Crystals of space group P3m1: band gaps

This table brings together 20 crystals of space group P3m1 and reports their band gaps, which we compute with HSE06+D3(BJ) in VASP. The crystal structures rest on a relaxation with PBEsol, carried out before the present calculations. The calculations play no part in the mean atomic mass, which the formula already gives.

| crystal | band gap (eV) | mean atomic mass (u) |
|---|---|---|
| HgCdTe2 | 0.616 | 142.1 |
| BaSrHgAs2 | 0.000 | 115.1 |
| ZnHgSe2 | 0.818 | 106.0 |
| BaSrCdAs2 | 0.322 | 97.4 |
| GaInSbP | 0.675 | 84.3 |
| Ga2SbAs | 0.000 | 84.0 |
| ZnCdSe2 | 1.800 | 83.9 |
| In2AsP | 0.908 | 83.9 |
| In3AsP2 | 1.019 | 80.2 |
| AlIn2SbN2 | 0.000 | 67.7 |
| LaCeO3 | 2.533 | 65.4 |
| Zn5PbS6 | 1.333 | 60.5 |
| CdZnS2 | 2.577 | 60.5 |
| Zn5HgS6 | 2.077 | 60.0 |
| BeCdSeS | 2.045 | 58.1 |
| GaInN2 | 1.442 | 53.1 |
| MgZn5S6 | 3.525 | 45.3 |
| Al3As2P | 2.069 | 43.6 |
| Mg2SeS | 3.843 | 39.9 |
| AlGa2N3 | 3.656 | 34.7 |

On the whole, the mean atomic mass falls as the band gap rises: where the band gap is larger, the mean atomic mass is mostly lower. Compare ZnHgSe2 with AlIn2SbN2: the band gap of ZnHgSe2, 0.818 eV, exceeds that of AlIn2SbN2, 0.000 eV, yet the mean atomic mass of ZnHgSe2, 106.0 u, is higher than the 67.7 u of AlIn2SbN2.

We also find the reverse behaviour for LaCeO3 and GaInN2: the band gap of LaCeO3 (2.533 eV) is larger than that of GaInN2 (1.442 eV), but the mean atomic mass of LaCeO3 (65.4 u) is higher than that of GaInN2 (53.1 u). Of the crystals in the table, 3 contain antimony. Their mean band gap is 0.225 eV, against 1.799 eV for the remainder.